# Mean nearest-neighbour distance, formation energy and maximum zone-centre phonon frequency without LO shift for a set of crystals of three elements

Here 11 crystals of three elements are compared by their mean nearest-neighbour distance, formation energy and maximum zone-centre phonon frequency without LO shift, each value calculated with PBEsol+D3(BJ) as implemented in VASP.

```json
[
  {"crystal": "Hg3PbTe4", "structure": "P-43m", "mean nearest-neighbour distance (Å)": 2.8396, "formation energy (eV/atom)": 0.009, "max. phonon at Γ, no LO shift (cm⁻¹)": 129},
  {"crystal": "Ca3TeC", "structure": "Pm-3m", "mean nearest-neighbour distance (Å)": 2.6418, "formation energy (eV/atom)": -0.638, "max. phonon at Γ, no LO shift (cm⁻¹)": 379},
  {"crystal": "Ca3SeC", "structure": "Pm-3m", "mean nearest-neighbour distance (Å)": 2.6076, "formation energy (eV/atom)": -0.636, "max. phonon at Γ, no LO shift (cm⁻¹)": 403},
  {"crystal": "Ca3CS", "structure": "Pm-3m", "mean nearest-neighbour distance (Å)": 2.5878, "formation energy (eV/atom)": -0.616, "max. phonon at Γ, no LO shift (cm⁻¹)": 419},
  {"crystal": "In2SeS", "structure": "R3m", "mean nearest-neighbour distance (Å)": 2.5652, "formation energy (eV/atom)": -0.502, "max. phonon at Γ, no LO shift (cm⁻¹)": 271},
  {"crystal": "Al4SbAs3", "structure": "P-43m", "mean nearest-neighbour distance (Å)": 2.4756, "formation energy (eV/atom)": -0.251, "max. phonon at Γ, no LO shift (cm⁻¹)": 391},
  {"crystal": "Al4As3P", "structure": "Amm2", "mean nearest-neighbour distance (Å)": 2.3968, "formation energy (eV/atom)": -0.394, "max. phonon at Γ, no LO shift (cm⁻¹)": 415},
  {"crystal": "ZnBeS2", "structure": "P-4m2", "mean nearest-neighbour distance (Å)": 2.1505, "formation energy (eV/atom)": -0.990, "max. phonon at Γ, no LO shift (cm⁻¹)": 583},
  {"crystal": "InBP2", "structure": "P-4m2", "mean nearest-neighbour distance (Å)": 2.1467, "formation energy (eV/atom)": 0.065, "max. phonon at Γ, no LO shift (cm⁻¹)": 650},
  {"crystal": "AlBP2", "structure": "P-4m2", "mean nearest-neighbour distance (Å)": 2.0938, "formation energy (eV/atom)": -0.220, "max. phonon at Γ, no LO shift (cm⁻¹)": 678},
  {"crystal": "GaBP2", "structure": "P-4m2", "mean nearest-neighbour distance (Å)": 2.0859, "formation energy (eV/atom)": -0.196, "max. phonon at Γ, no LO shift (cm⁻¹)": 687}
]
```

Mean nearest-neighbour distance and maximum zone-centre phonon frequency without LO shift tend to move in opposite directions here, a larger mean nearest-neighbour distance mostly coming with a lower maximum zone-centre phonon frequency without LO shift. Ca3SeC runs against this trend. Its mean nearest-neighbour distance is larger than that of In2SeS (2.6076 Å against 2.5652 Å), yet its maximum zone-centre phonon frequency without LO shift is higher (403 cm⁻¹ against 271 cm⁻¹). The series AlBP2 2.0938 Å, GaBP2 2.0859 Å, InBP2 2.1467 Å differs in one element only, taken from successive rows of one group. Its mean nearest-neighbour distance follows no single direction. The mean nearest-neighbour distance ranges from 2.0859 Å for GaBP2 up to 2.8396 Å for Hg3PbTe4.